For 8 crystals of space group P-6m2, the table gives the electron mean free path at 300 K, phonon-limited resistivity at 300 K and mean nearest-neighbour distance as PBEsol calculations in the unnamed plane-wave code yield them. We derive the mean atomic mass from the formula rather than from the calculations.

| crystal | electron mean free path at 300 K (nm) | resistivity from phonons at 300 K (μΩ cm) | mean atomic mass (u) | mean nearest-neighbour distance (Å) |
|---|---|---|---|---|
| ZrWC2 | 13.2 | 23 | 74.8 | 2.2068 |
| Ta2WCN2 | 6.3 | 54 | 97.6 | 2.1833 |
| Mo2AlC | 4.7 | 25 | 57.7 | 2.3067 |
| TiW2N3 | 4.2 | 33 | 76.3 | 2.1451 |
| TiTa3N4 | 5.3 | 37 | 80.8 | 2.1836 |
| ZrMo3N4 | 3.2 | 50 | 54.4 | 2.1756 |
| AlRu5 | 7.1 | 12 | 88.7 | 2.6139 |
| Ag2AuPd | 38.0 | 3 | 129.8 | 2.8097 |

- A longer electron mean free path at 300 K usually goes with a larger mean nearest-neighbour distance, although the trend is not strict.
- One exception involves Ta2WCN2 and Mo2AlC. Although Ta2WCN2 has the longer electron mean free path at 300 K, with 6.3 nm against 4.7 nm, its mean nearest-neighbour distance of 2.1833 Å is smaller than that of Mo2AlC, 2.3067 Å.
- The 4 crystals that contain nitrogen have a mean electron mean free path at 300 K of 4.8 nm, the others one of 15.8 nm.
- The electron mean free path at 300 K ranges from 3.2 nm for ZrMo3N4 to 38.0 nm for Ag2AuPd.